Point defects in crystals that contain cobalt: maximum atomic spin moment and density of states near the Fermi level

I ran r2SCAN calculations in VASP 6.6.1 for 16 point defects in crystals that contain cobalt, and the table gives the resulting maximum atomic spin moment and density of states near the Fermi level. The crystal structures had been relaxed with PBEsol before these calculations.

| crystal | crystal structure | defect | max. spin moment of an atom (μB) | DOS within 0.4 eV of the Fermi level (states/eV per atom) |
|---|---|---|---|---|
| Co2Cu | P-3m1 | Ni-doped, cell of 27 atoms | 1.8 | 0.660 |
| Al7Co | P-6m2 | Cu-doped, cell of 32 atoms | 0.9 | 0.387 |
| TiTaCoRu | P4mm | 25% Ni | 1.6 | 0.580 |
| ZrCoNiSi2 | I-4m2 | Hf-doped, cell of 25 atoms | 0.9 | 0.425 |
| Co | hcp | 6.25% Ge | 1.8 | 0.815 |
| Co3Rh | P-6m2 | 25% Pd | 1.9 | 0.813 |
| Al4Co2NiIr | Pmm2 | Co-on-Ni antisite, cell of 32 atoms | 0.9 | 0.315 |
| LaCo2P2 | I4/mmm | La vacancy, cell of 24 atoms | 0.5 | 0.620 |
| Co3Cu3Pt2 | P4mm | 25% Ir | 2.1 | 0.648 |
| TiCo2 | cubic Laves | Fe-doped, cell of 24 atoms | 2.3 | 1.062 |
| Fe3Co2Ni | P4/mmm | Ni vacancy, cell of 23 atoms | 3.0 | 0.700 |
| Al4Co2CuIr | R-3m | Au-doped, cell of 32 atoms | 1.2 | 0.327 |
| Al3CoNi | R3m | 25% Zn | 1.7 | 0.537 |
| Al2CoNi | P2/m | Zn-doped, cell of 32 atoms | 1.1 | 0.524 |
| Al4CoNiRh2 | P4/mmm | Al-on-Co antisite, cell of 32 atoms | 1.0 | 0.382 |
| FeCo2Ni | P4/mmm | 25% Zn | 2.9 | 0.750 |

The La vacancy in LaCo2P2 shows the smallest maximum atomic spin moment (0.5 μB), and the Ni vacancy in Fe3Co2Ni the largest (3.0 μB). On the whole, the density of states near the Fermi level follows the maximum atomic spin moment: where the maximum atomic spin moment is larger, the density of states near the Fermi level is usually higher too.

An exception is Au-doped Al4Co2CuIr: its maximum atomic spin moment (1.2 μB) is larger than that of the La vacancy in LaCo2P2 (0.5 μB), yet its density of states near the Fermi level (0.327 states/eV per atom) is lower than that of the La vacancy in LaCo2P2 (0.620 states/eV per atom). Of the crystals listed, 6 contain aluminium. Their mean maximum atomic spin moment is 1.1 μB, while the others have a mean of 1.9 μB.